### Films that contain barium compared by mean nearest-neighbour distance and electron affinity

Each row of the table belongs to one of 17 films that contain barium and shows its mean nearest-neighbour distance and electron affinity, as VASP 6.6.1 calculates them with PBEsol.

| crystal | crystal structure | film | mean nearest-neighbour distance (Å) | electron affinity (eV) |
|---|---|---|---|---|
| BaSrI2F2(010) | P2_1/m | 6.8 Å | 2.662 | 1.557 |
| BaTeO3(001) | P2_1/m | 20.3 Å | 2.054 | 2.674 |
| BaSrCuO3(010) | Imm2 | 8.1 Å | 2.111 | 2.736 |
| BaAg2S2(11-20) | P-3m1 | 8.6 Å | 2.612 | 2.972 |
| Ba2ZrS4(100) | I4/mmm | 7.4 Å | 2.657 | 3.427 |
| BaTa2O6(100) | Pbam | 12.2 Å | 2.004 | 3.212 |
| RbBa2PCl2(11-20) | P-6m2 | 6.7 Å | 3.059 | 2.036 |
| BaSrHf2O6(100) | I-42m | 11.6 Å | 2.127 | 2.163 |
| Ba2MgSO6(110) | Fm-3m | 5.5 Å | 1.916 | 3.324 |
| BaZrS3(11-20) | P3m1 | 6.7 Å | 2.526 | 3.576 |
| BaO2(110) | I4/mmm | 13.3 Å | 1.865 | 1.054 |
| BaLa2ZrO6(001) | P2_1/c | 6.0 Å | 2.126 | 1.960 |
| BaLiGaP2(100) | I-4m2 | 4.0 Å | 2.462 | 2.698 |
| BaAgAs(11-20) | P6_3/mmc | 9.1 Å | 2.774 | 2.958 |
| BaCuO2(001) | Cmcm | 8.0 Å | 2.044 | 3.075 |
| BaMgC2O6(11-20) | R-3m | 7.5 Å | 1.496 | 2.682 |
| Ba2TaBiO6(010) | C2/m | 6.0 Å | 2.107 | 2.388 |

In this table, the mean nearest-neighbour distance and the electron affinity show no clear relation. With 2.662 Å and 2.657 Å, BaSrI2F2(010) and Ba2ZrS4(100) almost match in mean nearest-neighbour distance, yet they reach an electron affinity of 1.557 eV and 3.427 eV.